### Crystals that contain tellurium: minimum optical phonon frequency, density and longitudinal speed of sound

The values in the following table, the minimum optical phonon frequency, density and longitudinal speed of sound of 18 crystals that contain tellurium, were obtained from PBEsol calculations in GPAW. Only the mean atomic mass is not a calculated result. It is obtained from the formula.

```
crystal              min. optical phonon at Γ (cm⁻¹)  mean atomic mass (u)  density (g/cm³)  longitudinal speed of sound (km/s)
Hg3TeS2 (I-4m2)                                   18                 132.2              7.7                                 3.0
Hg4TeS3 (P3m1)                                    15                 128.3              7.7                                 3.0
Sn2PbTe2Se (P3m1)                                 34                 129.8              7.2                                 3.5
CdTe (P6_222)                                     11                 120.0              6.6                                 3.3
Zn2HgTe2Se (I-4m2)                                28                 110.9              6.6                                 3.5
In4GeBi2Te (I-42m)                                27                 134.7              6.4                                 3.1
Cu2HgSiTe3S (Cm)                                  32                  96.3              6.4                                 3.8
Cd2HgTe2S (P3m1)                                  22                 118.8              6.4                                 3.2
Zn2HgTe2S (P3m1)                                  21                 103.1              6.3                                 3.5
Ge5Te4S (Cm)                                      41                  90.6              6.1                                 3.8
In3AgAs2Te2 (P-4m2)                               28                 107.2              5.9                                 3.6
Zn2CdTe2Se (P3m1)                                 30                  96.2              5.7                                 3.7
Zn4TeSe3 (P-43m)                                  63                  78.3              5.5                                 4.2
Zn3Te2S (I-4m2)                                   50                  80.6              5.4                                 4.2
Zn6TeSe3S2 (P3m1)                                 31                  68.4              5.1                                 4.5
SrMgTe2 (P4/mmm)                                 -38                  91.8              4.8                                 3.9
MgTeO4 (Cmcm)                                     87                  36.0              4.5                                 4.7
Mg3TeSe2 (I-4m2)                                  53                  59.7              3.5                                 4.2
```

On the whole, the mean atomic mass is lower where the longitudinal speed of sound is higher, although the rule is not strict. Not every pair fits, however. Compared with Cd2HgTe2S, Sn2PbTe2Se has the higher longitudinal speed of sound, 3.5 km/s against 3.2 km/s, and still its mean atomic mass of 129.8 u is higher than the 118.8 u of Cd2HgTe2S. The mean longitudinal speed of sound is 4.3 km/s for the 3 crystals that contain magnesium and 3.6 km/s for those that do not. In the table of phonon frequencies, a negative entry stands for an imaginary frequency, and such a frequency tells us that the structure is not stable in this form.